This table gives the band gaps for 11 crystals that contain phosphorus. The values come from calculations with r2SCAN, done in GPAW 26.7.0. The geometry of each crystal was relaxed beforehand, using PBEsol. The mean atomic mass is not a result of the calculations. It follows from the formula.

| crystal | mean atomic mass (u) | band gap (eV) |
|---|---|---|
| SiP2O7 (P2_1/c) | 20.2 | 6.254 |
| Ga2PCl (R-3m) | 51.5 | 0.000 |
| In2SbP (P3m1) | 95.6 | 0.000 |
| Ca2Si2AsP2Br3 (Cm) | 51.3 | 0.188 |
| Mg3AsP (Cmme) | 35.8 | 0.824 |
| AlGa2BP4 (Pm) | 37.6 | 0.968 |
| FeP2 (Pnnm) | 39.3 | 0.697 |
| K4ZnP2 (R-3m) | 40.5 | 1.393 |
| TaNb2VAs2P2 (Pmm2) | 78.7 | 0.000 |
| In3As2P (I-4m2) | 87.5 | 0.416 |
| AlGa2AsP2 (Cm) | 50.5 | 1.794 |

In most cases, a larger band gap goes with a lower mean atomic mass. AlGa2AsP2 does not fit the pattern when set beside Mg3AsP. Its band gap is larger (1.794 eV against 0.824 eV). Its mean atomic mass is higher (50.5 u against 35.8 u).